### Mean nearest-neighbour distance, density and formation energy of crystals of space group Pmm2

Below you'll find 15 crystals of space group Pmm2 with their mean nearest-neighbour distance, density and formation energy. These are calculated values. The method was r2SCAN+D3(BJ), run in VASP 6.6.1.

```
crystal    mean nearest-neighbour distance (Å)  density (g/cm³)  formation energy (eV/atom)
Nb2WMoSe8                                 2.54              7.2                     −0.8242
TaW3Se8                                   2.54              9.0                     −0.6827
TaMo3Se8                                  2.54              7.3                     −0.7874
W2Se3S                                    2.49              8.8                     −0.7010
TaMoSn2S8                                 2.47              5.0                     −0.5584
TaWSn2S8                                  2.47              5.6                     −0.5402
NbReWSnS8                                 2.44              6.0                     −0.6286
Ta2VMoS8                                  2.41              5.7                     −1.1328
TaW3S8                                    2.41              7.5                     −1.0423
TaMo3S8                                   2.41              5.5                     −1.0972
ZnCdSn2O4                                 2.08              5.9                     −1.1966
Si3PbC4                                   1.92              6.0                      0.1677
Si3GeC4                                   1.89              4.0                     −0.2091
Al4B4SbN7                                 1.62              3.0                     −0.4835
AlB3PN3                                   1.54              2.4                     −0.6715
```

Crystals with a larger mean nearest-neighbour distance mostly have a higher density as well. It is a tendency, not a strict rule. TaMoSn2S8 and Si3PbC4 go against this. TaMoSn2S8 has the larger mean nearest-neighbour distance, 2.47 Å against 1.92 Å. Yet its density is lower, 5.0 g/cm³ against 6.0 g/cm³. The mean nearest-neighbour distance hardly differs between W2Se3S and TaMoSn2S8 (2.49 Å and 2.47 Å). The density does: 8.8 g/cm³ for W2Se3S, 5.0 g/cm³ for TaMoSn2S8.